## Calculated values of density, volume per atom and formation energy: crystals that contain iridium

Listed here are 11 crystals that contain iridium together with their density, volume per atom and formation energy, as calculated in VASP at the PBE level. The mean atomic mass is not a calculated result but follows directly from the formula.

```
crystal        structure  density (g/cm³)  volume per atom (Å³)  formation energy (eV/atom)  mean atomic mass (u)
NbIr2WO8            Pmmm              9.6                 11.43                       -1.54                 65.76
Ni3IrSi4              R3              8.3                 12.08                       -0.46                 60.08
ZnPdIr2B2             Cc             12.7                 12.58                       -0.30                 96.31
Cu6PtIr            P-6m2             12.4                 12.85                        0.02                 96.07
NiIr                Imma             16.2                 12.90                        0.05                125.46
Al6Ni2PtRh2Ir       I4mm              9.1                 13.30                       -0.88                 72.70
Ni2Ir4Ge3           Amm2             14.6                 13.95                       -0.09                122.68
Pt3IrSi4            I4mm             12.7                 14.56                       -0.62                111.22
Nb2CoIr           P4/mmm             12.0                 15.08                       -0.30                109.24
Mn3Al3Ir2          P-6m2              8.6                 15.26                       -0.38                 78.78
Sr2TiIrS6           I4/m              4.8                 20.91                       -1.16                 60.77
```

The volume per atom is largest for Sr2TiIrS6, at 20.91 Å³, and smallest for NbIr2WO8, at 11.43 Å³. Knowing the density of a crystal in this set gives little indication of its volume per atom. The relation used throughout is that density equals mean atomic mass divided by volume per atom. The conversion from u per Å³ to g/cm³ is a factor of 1.6605.